Below are 8 films that contain aluminium with their density of states near the Fermi level and work function. All values are calculated, with PBEsol in SIESTA. The crystal structures come from an earlier relaxation with r2SCAN.

| crystal | crystal structure | film | DOS within 0.2 eV of the Fermi level (states/eV per atom) | work function (eV) |
|---|---|---|---|---|
| Al2NiPt(100) | I4/mmm | 10.4 Å | 0.404 | 4.67 |
| Al2Cu(111) | antifluorite | 9.9 Å | 0.497 | 4.02 |
| Al2Pt(311) | antifluorite | 7.1 Å | 0.528 | 4.28 |
| HfAlNi(10-10) | P-62m | 17.7 Å | 0.530 | 3.56 |
| TiAlCoRu(110) | F-43m | 10.4 Å | 0.564 | 4.31 |
| ZrAlNi(10-10) | P-62m | 11.8 Å | 0.689 | 3.30 |
| Al5Co4Ru(110) | P4/mmm | 8.1 Å | 0.859 | 4.78 |
| Ti4Al3(0001) | P6_3/m | 11.2 Å | 1.022 | 3.98 |

In this table the largest work function belongs to Al5Co4Ru(110), with 4.78 eV, and the smallest work function to ZrAlNi(10-10), with 3.30 eV. Sorting the crystals by work function does not bring their density of states near the Fermi level into any recognisable order. With a work function of 4.02 eV for Al2Cu(111) and 3.98 eV for Ti4Al3(0001), the two are close in work function. Their density of states near the Fermi level, however, is 0.497 states/eV per atom and 1.022 states/eV per atom.